**Defect formation energy, maximum shift of a host atom and outward shift of the neighbours for point defects in crystals that contain aluminium, as calculated**

We list below the defect formation energy, maximum shift of a host atom and outward shift of the neighbours of 11 point defects in crystals that contain aluminium. None of these numbers is measured: all come from PBEsol calculations run in VASP 6.6.1.

```
crystal    crystal structure                                                defect  defect formation energy (eV)  max. shift of a host atom (Å)  mean outward shift of neighbours (Å)
Al5As3P2                  Cm             P vacancy (site 1 of 2), cell of 29 atoms                           4.1                           0.54                                 -0.23
MnAl2O4               spinel                          Mn vacancy, cell of 27 atoms                           3.5                           0.18                                  0.08
AlGaInAs3               Imm2  As vacancy (next to 2 Al and 2 In), cell of 29 atoms                           2.9                           0.57                                 -0.28
Al2GaInN4                 Pm     Ga-on-Al antisite (site 1 of 2), cell of 32 atoms                           1.8                           0.05                                  0.05
InAlSb2                P-4m2                   Sb-on-In antisite, cell of 32 atoms                           1.5                           0.14                                  0.14
TaAl2C2             P6_3/mmc                   Al-on-Ta antisite, cell of 40 atoms                           1.4                           0.05                                 -0.04
Al8Cu3Pt                C222            Cu vacancy (site 2 of 3), cell of 35 atoms                           1.1                           0.07                                 -0.05
MgAl3                   Cmmm  Al vacancy (next to 8 Al and 4 Mg), cell of 31 atoms                           1.0                           0.09                                 -0.02
Al                  P6_3/mmc            Al vacancy (site 2 of 2), cell of 35 atoms                           0.8                           0.05                                 -0.03
Al2AsP                 P-4m2                    As-on-P antisite, cell of 32 atoms                           0.3                           0.06                                  0.06
AlGaInSb3               P3m1                   Al-on-Ga antisite, cell of 24 atoms                           0.0                           0.02                                  0.01
```

- For these crystals, the maximum shift of a host atom does not rise or fall in any regular way with the outward shift of the neighbours.
- The 3 crystals that contain arsenic have a mean outward shift of the neighbours of -0.15 Å, the others one of 0.02 Å.
- Of all the crystals in the table, the Sb-on-In antisite in InAlSb2 has the largest outward shift of the neighbours, 0.14 Å, and the As vacancy in AlGaInAs3 the smallest, -0.28 Å.